Here you will find 9 crystals of space group Fmm2, each with its longitudinal speed of sound, density, Young's modulus and Debye temperature as calculated in the unnamed plane-wave code at the r2SCAN level.

```
crystal       longitudinal speed of sound (km/s)  density (g/cm³)  Young's modulus (GPa)  elastic Debye temperature (K)
Si3Ge                                      7.077            2.976                  124.1                         482.53
Si3Sn                                      6.067            3.408                  102.0                         391.56
AlGaIn2As2P2                               5.170            4.620                   99.2                         333.41
BaCuGe3                                    4.289            6.562                  101.8                         298.09
ZnCu2SnSe2S2                               4.591            5.173                   76.6                         284.46
Ga3InSb2As2                                4.341            5.486                   86.4                         276.13
GaIn3Sb2As2                                3.988            5.555                   69.9                         236.59
Zn3CdTe2Se2                                3.897            5.537                   60.5                         226.47
ZnCd3Te2Se2                                3.546            5.603                   45.5                         186.70
```

A higher longitudinal speed of sound tends to come with a lower density in this table. It does not hold for BaCuGe3 and Zn3CdTe2Se2. Here the crystal with the higher longitudinal speed of sound, BaCuGe3 (4.289 km/s against 3.897 km/s), is also the one whose density is higher (6.562 g/cm³ against 5.537 g/cm³).

These results do not settle whether each crystal can be made in practice, and some of the crystals are purely hypothetical.